Table of mean nearest-neighbour distance, lattice parameter b and formation energy: crystals of space group Pm

Using UPET 0.3.1 and PET-MAD-S 1.6+D3(BJ), the mean nearest-neighbour distance, lattice parameter b and formation energy were calculated for 13 crystals of space group Pm. The results are tabulated below.

| crystal | mean nearest-neighbour distance (Å) | b (Å) | formation energy (eV/atom) |
|---|---|---|---|
| Bi4Se3SI4 | 2.8680 | 4.217 | -0.63 |
| Bi3SbTe3S3 | 2.8846 | 4.170 | -0.36 |
| Mo4Te2Se3S3 | 2.4869 | 3.304 | -0.73 |
| PtSnSe2S2 | 2.4741 | 3.723 | -0.50 |
| Al5GaSb6 | 2.6583 | 4.347 | -0.22 |
| Sb7AsS12 | 2.4849 | 3.812 | -0.36 |
| Sc2InBiTe6 | 2.9038 | 4.191 | -0.87 |
| In2SeS | 2.5683 | 3.942 | -0.71 |
| InSb3Te4Se2 | 2.8827 | 4.168 | -0.29 |
| As4Se3SI4 | 2.5750 | 3.902 | -0.31 |
| Bi2Sb2Se3S3 | 2.7685 | 4.035 | -0.38 |
| ZrHf3Se2S6 | 2.5626 | 3.676 | -1.81 |
| In4Se3S | 2.6010 | 4.085 | -0.67 |

The lattice parameter b is largest for Al5GaSb6 and smallest for Mo4Te2Se3S3, with values of 4.347 Å and 3.304 Å respectively. Taken as a whole, the entries with a larger mean nearest-neighbour distance also show a larger lattice parameter b in most cases. The trend does not hold for Bi3SbTe3S3 and Al5GaSb6. Although the mean nearest-neighbour distance of Bi3SbTe3S3 is larger (2.8846 Å compared with 2.6583 Å), its lattice parameter b of 4.170 Å is smaller than the 4.347 Å of Al5GaSb6.